The table lists the density of states near the Fermi level and net spin moment per atom of 8 films that contain chromium, calculated with PBE in GPAW 26.7.0.

<table>
<tr><th>crystal</th><th>crystal structure</th><th>film</th><th>DOS within 0.2 eV of the Fermi level (states/eV per atom)</th><th>net moment per atom (μB)</th></tr>
<tr><td>CrSi(001)</td><td>P2_13</td><td>4.6 Å</td><td>0.635</td><td>0.000</td></tr>
<tr><td>Nb3V2Cr(010)</td><td>–</td><td>14 Å, Cr at the surface</td><td>1.407</td><td>0.088</td></tr>
<tr><td>Sr2CrO4(001)</td><td>I4/mmm</td><td>12.7 Å</td><td>0.425</td><td>0.286</td></tr>
<tr><td>Zn2CrTe3(010)</td><td>Imm2</td><td>6.6 Å</td><td>0.649</td><td>0.667</td></tr>
<tr><td>CrTeC(100)</td><td>Pmn2_1</td><td>5.1 Å</td><td>0.370</td><td>0.689</td></tr>
<tr><td>Cr3S4(001)</td><td>C2/m</td><td>10.8 Å</td><td>0.484</td><td>1.098</td></tr>
<tr><td>CrTe(001)</td><td>rock salt</td><td>11.4 Å</td><td>0.530</td><td>2.000</td></tr>
<tr><td>MnCrTe2(11-20)</td><td>P-3m1</td><td>4.2 Å</td><td>0.904</td><td>2.024</td></tr>
</table>

The density of states near the Fermi level ranges from 0.370 states/eV per atom for CrTeC(100) to 1.407 states/eV per atom for Nb3V2Cr(010). Sorting by the net spin moment per atom leaves the density of states near the Fermi level without a clear pattern.